### Table of band gap, lattice parameter a and formation energy for crystals of space group F-43m that contain phosphorus

Below are the band gap, lattice parameter a and formation energy of 8 crystals of space group F-43m that contain phosphorus. These were computed, not measured. We used PBE as run in VASP. The mean atomic mass in the table followed directly from each formula.

```
crystal    band gap (eV)  mean atomic mass (u)    a (Å)  formation energy (eV/atom)
Co2CuP2I2           0.00                    71  10.6359                     −0.0256
CuIr2P2I2           0.00                   109  10.8425                     −0.0511
CuRh2P2I2           0.00                    84  10.8120                     −0.1660
CuRu2P2I2           0.00                    83  10.6334                     −0.1795
Ga2SbP              0.00                    73  11.7437                     −0.2078
Al2SbP              0.30                    52  11.7414                     −0.3077
GaAlP2              1.56                    40  11.0111                     −0.5244
BaCaYPO6            4.31                    39   7.9505                     −2.7426
```

The lattice parameter a ranged from 7.9505 Å for BaCaYPO6 to 11.7437 Å for Ga2SbP. No clear pattern connected lattice parameter a with band gap among these crystals.